# Computed lattice parameter a, Poisson's ratio, Debye temperature and bulk modulus of crystals with the cubic Laves structure

The following values are calculated, not measured: lattice parameter a, Poisson's ratio, Debye temperature and bulk modulus for 8 crystals with the cubic Laves structure, obtained with MACE-MPA-0 in MACE 0.3.16.

| crystal | a (Å) | Poisson's ratio | elastic Debye temperature (K) | bulk modulus (GPa) |
|---|---|---|---|---|
| CaAl2 | 7.980 | 0.208 | 486 | 56.61 |
| SrAl2 | 8.273 | 0.200 | 372 | 46.79 |
| ZrCo2 | 6.933 | 0.378 | 322 | 166.70 |
| BaAl2 | 8.530 | 0.152 | 302 | 33.68 |
| YZn2 | 7.699 | 0.258 | 297 | 63.56 |
| ThIr2 | 7.709 | 0.398 | 203 | 211.00 |
| CsBi2 | 9.798 | 0.335 | 121 | 31.70 |
| CsHg2 | 9.768 | 0.331 | 60 | 7.43 |

- On the whole, the lattice parameter a runs against the bulk modulus: where the bulk modulus is higher, the lattice parameter a is usually smaller.
- This does not hold for ThIr2 and ZrCo2. Although the bulk modulus of ThIr2 is higher (211.00 GPa compared with 166.70 GPa), its lattice parameter a is larger (7.709 Å compared with 6.933 Å).
- Going down the group in the series CaAl2 56.61 GPa, SrAl2 46.79 GPa, BaAl2 33.68 GPa, the bulk modulus decreases at every step.